Computed mean nearest-neighbour distances across crystals of space group Imm2

Using PBE in the unnamed code, the mean nearest-neighbour distances were calculated for 7 crystals of space group Imm2, and the results are tabulated below. The mean atomic mass is fixed by the formula and does not depend on the calculations.

```
crystal      mean nearest-neighbour distance (Å)  mean atomic mass (u)
ZnCd2O3                                    2.072                 56.37
Hf3C3N8                                    1.562                 48.83
CsGaBrF2                                   2.322                 64.11
Al2In2Sb3As                                2.769                 90.48
ZnCd2S3                                    2.429                 64.40
ZnCdHgTe3                                  2.781                126.86
ZnCd2Se3                                   2.551                 87.85
```

There are no exceptions: the ranking by mean nearest-neighbour distance matches the ranking by mean atomic mass entry for entry.